For 10 crystals that contain magnesium, the table gives the volume per atom and density obtained from PET-MAD-S 1.6 calculations in UPET. From the formula alone follows the mean atomic mass, which is therefore not a calculated quantity.

| crystal | structure | volume per atom (Å³) | mean atomic mass (u) | density (g/cm³) |
|---|---|---|---|---|
| K2MgI4 | I4/mmm | 42.1 | 87.16 | 3.44 |
| MgCd3HgTe5 | R3m | 35.0 | 120.01 | 5.70 |
| MgSnTeSe | P3m1 | 33.8 | 87.40 | 4.29 |
| MgInTe2I | P2/m | 33.2 | 104.25 | 5.21 |
| Mg2Pb3SeS4 | Imm2 | 24.0 | 87.74 | 6.08 |
| Mg3Zn6Cd3Se8S4 | Cm | 23.9 | 65.10 | 4.51 |
| CaMg2As2 | P-3m1 | 23.3 | 47.71 | 3.40 |
| Mg4ClF7 | Pm | 13.7 | 22.14 | 2.68 |
| MgCuF3 | cubic perovskite | 11.3 | 28.97 | 4.24 |
| Mg2ZnO3 | Immm | 9.4 | 27.00 | 4.75 |

Among these crystals, K2MgI4 has the largest volume per atom, at 42.1 Å³, while Mg2ZnO3 has the smallest, at 9.4 Å³. The volume per atom and the mean atomic mass tend to rise together: crystals with a larger volume per atom mostly show a higher mean atomic mass. With a volume per atom of 42.1 Å³, K2MgI4 exceeds MgInTe2I (33.2 Å³) in this respect, yet the mean atomic mass of K2MgI4, 87.16 u, is lower than that of MgInTe2I, 104.25 u.